## Computed distance to the site's neighbours and change in volume per atom for point defects in crystals that contain cobalt

The table lists the distance to the site's neighbours and change in volume per atom of 10 point defects in crystals that contain cobalt, which we calculate with SevenNet-l3i5 in SevenNet.

```
crystal	crystal structure	defect	mean distance to neighbours (Å)	change in volume (%)
FeCo	CsCl type	Be-doped, cell of 32 atoms	2.21	-4.1
Co	fcc	3.7% Ni	2.49	-0.4
MnCo4Ni3	P-4m2	16.7% Cu	2.51	0.3
Co2NiSi6	P-3m1	Ga-doped, cell of 36 atoms	2.40	0.8
Fe2Co3Ni3	Fmmm	8.33% Al	2.53	0.9
CoNi3Si8	Pmmm	6.25% As	2.59	1.1
Fe3Co	P4/mmm	12.5% Pd	2.54	1.5
CoNiSi4	P4/mmm	12.5% Ge	2.58	1.9
TiCo2	cubic Laves	Pd-doped, cell of 24 atoms	2.43	2.3
BeCo	CsCl type	Ga-doped, cell of 32 atoms	2.34	3.1
```

CoNi3Si8 with 6.25% As has the largest distance to the site's neighbours in the table (2.59 Å), and Be-doped FeCo has the smallest distance to the site's neighbours (2.21 Å). Across the table, the change in volume per atom does not follow the distance to the site's neighbours in any clear way. Crystals that contain nickel, 5 in number, reach a mean distance to the site's neighbours of 2.52 Å, while the others reach 2.40 Å.